The following 12 boron-doped crystals were calculated with r2SCAN. The program was VASP. The table shows their change in volume per atom, substitution energy and distance to the site's neighbours.

<table>
<tr><th>crystal</th><th>crystal structure</th><th>defect</th><th>change in volume (%)</th><th>substitution energy (eV)</th><th>mean distance to neighbours (Å)</th></tr>
<tr><td>Si9Ge</td><td>I-4</td><td>B-doped, cell of 30 atoms</td><td>-3.01</td><td>0.867</td><td>2.07</td></tr>
<tr><td>Si5GeSnC5</td><td>R3</td><td>B-doped, cell of 24 atoms</td><td>-2.93</td><td>1.640</td><td>1.70</td></tr>
<tr><td>Si4Ge5Sn</td><td>Cm</td><td>B-doped, cell of 30 atoms</td><td>-2.77</td><td>0.895</td><td>2.14</td></tr>
<tr><td>SiGe5</td><td>P3m1</td><td>B-doped, cell of 36 atoms</td><td>-2.29</td><td>0.953</td><td>2.15</td></tr>
<tr><td>TiSi4C5</td><td>Cm</td><td>B-doped, cell of 30 atoms</td><td>-2.19</td><td>2.936</td><td>1.75</td></tr>
<tr><td>SiC</td><td>zinc blende</td><td>B-doped, cell of 32 atoms</td><td>-1.98</td><td>2.610</td><td>1.75</td></tr>
<tr><td>ZrNiP2</td><td>P4/nmm</td><td>B-doped, cell of 32 atoms</td><td>-1.33</td><td>1.574</td><td>2.53</td></tr>
<tr><td>Cr23C6</td><td>Fm-3m</td><td>B-doped, cell of 29 atoms</td><td>0.67</td><td>-0.230</td><td>2.13</td></tr>
<tr><td>TaNb5C6</td><td>R32</td><td>B-doped, cell of 24 atoms</td><td>0.80</td><td>0.564</td><td>2.21</td></tr>
<tr><td>HfTiCN</td><td>P4mm</td><td>B-doped, cell of 32 atoms</td><td>0.98</td><td>2.620</td><td>2.21</td></tr>
<tr><td>YC2</td><td>I4/mmm</td><td>B-doped, cell of 24 atoms</td><td>1.12</td><td>0.533</td><td>1.40</td></tr>
<tr><td>GeSiC2</td><td>P-4m2</td><td>B-doped, cell of 32 atoms</td><td>1.48</td><td>2.135</td><td>1.97</td></tr>
</table>

Among these crystals, the substitution energy of B-doped TiSi4C5 is highest, namely 2.936 eV. That of B-doped Cr23C6 is lowest, namely -0.230 eV. No clear connection between the substitution energy and the distance to the site's neighbours can be seen here. All defects considered here are neutral. Energies are given for atoms exchanged with the pure elements.